For 10 crystals of space group P6/mmm, we collect here the minimum optical phonon frequency, maximum zone-centre phonon frequency without LO shift, density of states near the Fermi level and lattice parameter a as obtained from HSE06 calculations carried out in the unnamed code.

```
crystal   min. optical phonon at Γ (cm⁻¹)  max. phonon at Γ, no LO shift (cm⁻¹)  DOS within 0.2 eV of the Fermi level (states/eV per atom)  a (Å)
Cu2Mo                                  61                                254.65                                                       0.68   4.21
Nb4Al3                                112                                497.18                                                       0.62   5.18
BaGa2                                  78                                187.00                                                       0.46   4.44
Ti                                    121                                250.94                                                       0.42   4.57
FeSb                                   41                                229.05                                                       0.41   5.46
Ti4Al3                                155                                502.19                                                       0.39   5.13
SrGa2Au3                               39                                180.04                                                       0.38   5.91
SrGa2Ag3                               58                                179.21                                                       0.37   5.85
InFe                                   29                                264.62                                                       0.32   5.41
FeSn                                   67                                263.05                                                       0.31   5.40
```

The highest density of states near the Fermi level in the table belongs to Cu2Mo (0.68 states/eV per atom), and the lowest to FeSn (0.31 states/eV per atom). Crystals with a larger lattice parameter a tend to have a lower density of states near the Fermi level.

Among the departures from this tendency is SrGa2Au3. Its lattice parameter a of 5.91 Å exceeds the 5.40 Å of FeSn, whereas its density of states near the Fermi level (0.38 states/eV per atom) is higher than the 0.31 states/eV per atom found for FeSn. The crystals Nb4Al3 and Ti4Al3 have nearly the same lattice parameter a, 5.18 Å and 5.13 Å, yet their densities of states near the Fermi level differ clearly, at 0.62 states/eV per atom and 0.39 states/eV per atom.